Survey of elemental crystals: density and transverse speed of sound

This table gives calculated density and transverse speed of sound for 9 elemental crystals. The method is PBE+D3(BJ), and the program is GPAW 26.7.0.

| crystal | structure | density (g/cm³) | transverse speed of sound (km/s) |
|---|---|---|---|
| Au | fcc | 18.690 | 1.17 |
| Te | Pm-3m | 6.810 | 1.23 |
| Ag | fcc | 10.620 | 1.80 |
| Se | P3_121 | 5.420 | 1.92 |
| Te | P3_121 | 6.680 | 1.92 |
| S | P3_121 | 2.282 | 2.07 |
| Cu | fcc | 9.242 | 2.57 |
| As | Pm-3m | 6.399 | 2.60 |
| Al | fcc | 2.833 | 3.75 |

The density ranges from 2.282 g/cm³ for S to 18.690 g/cm³ for Au. The density and the transverse speed of sound tend to move in opposite directions: a higher density usually comes with a lower transverse speed of sound. The tendency does not hold for Cu and Se. The density of Cu is higher (9.242 g/cm³ against 5.420 g/cm³), but its transverse speed of sound is higher (2.57 km/s against 1.92 km/s).